Results for crystals of space group I-42m: lattice parameter a, effective hole mass and formation energy

The table lists the lattice parameter a, effective hole mass and formation energy of 6 crystals of space group I-42m, calculated with rSCAN in GPAW 26.7.0.

```
crystal,a (Å),hole mass (mₑ),formation energy (eV/atom)
SrZrAl2O6,5.204,1.02,-3.30
BaZrAl2O6,5.326,1.03,-3.16
ZrAl2PbO6,5.231,0.76,-2.81
Al4AsP3,5.522,0.34,-0.74
ZnAl2SiAs4,5.645,0.26,-0.46
ZnGa2SiAs4,5.643,0.18,-0.37
```

Where the formation energy was higher, the lattice parameter a was usually larger too. ZrAl2PbO6 and BaZrAl2O6 went against this. ZrAl2PbO6 had the higher formation energy, -2.81 eV/atom against -3.16 eV/atom, but its lattice parameter a, 5.231 Å, was smaller than the 5.326 Å of BaZrAl2O6. For lattice parameter a, the extremes were ZnAl2SiAs4 at 5.645 Å and SrZrAl2O6 at 5.204 Å. The mean lattice parameter a was 5.254 Å for the 3 crystals that contain oxygen, against 5.603 Å for the rest. Whether all of these crystals can be made was not settled by the calculations, and some are known only on paper.